# Table of density and volume per atom for crystals of space group P-3m1

For 12 crystals of space group P-3m1, I calculated the density and volume per atom with PBEsol as implemented in VASP 6.6.1. The results are collected in the following table.

| crystal | density (g/cm³) | volume per atom (Å³) |
|---|---|---|
| Ca2SiO4 | 3.17 | 12.9 |
| YF3 | 4.21 | 14.4 |
| Al3Co2 | 4.96 | 13.3 |
| Co2IrSi6 | 6.60 | 13.4 |
| Sc3Ni2Pt | 7.73 | 16.0 |
| ZrAlMo4N6 | 8.18 | 9.9 |
| HfAg2PbO4 | 8.70 | 15.9 |
| In4NiCu7 | 9.28 | 14.4 |
| Pt3SnTe8 | 9.35 | 25.5 |
| FeMo2 | 9.87 | 13.9 |
| Ni6Cu2AuSn3 | 10.73 | 13.3 |
| Ta5AlC6 | 12.90 | 10.8 |

The volumes per atom show no clear dependence on the densities in this table. Density equals the mean atomic mass divided by the volume per atom. With the mass in u and the volume in Å³, multiplying by 1.6605 gives the density in g/cm³. I should add that these results say nothing about whether each crystal can actually be made. Some have not been made and exist only on paper.